Listed below are 6 crystals with the fcc structure with their Fermi velocity and density of states near the Fermi level. All values were calculated with TPSS, using Quantum ESPRESSO 7.5. Geometries come from an earlier relaxation with PBEsol.

| crystal | mean Fermi velocity (×10⁵ m/s) | DOS within 0.2 eV of the Fermi level (states/eV per atom) |
|---|---|---|
| Cu | 11.069 | 0.294 |
| Co | 4.084 | 1.055 |
| Ir | 7.967 | 0.898 |
| K | 8.103 | 0.760 |
| Ti | 3.589 | 1.585 |
| Ni | 2.951 | 1.556 |

Of the crystals listed, Cu has the highest Fermi velocity (11.069 ×10⁵ m/s). The lowest belongs to Ni (2.951 ×10⁵ m/s). A higher density of states near the Fermi level tends to go with a lower Fermi velocity, though not in every case. Not every pair follows the tendency. Ti has a higher density of states near the Fermi level than Ni (1.585 states/eV per atom and 1.556 states/eV per atom), but its Fermi velocity is higher (3.589 ×10⁵ m/s and 2.951 ×10⁵ m/s).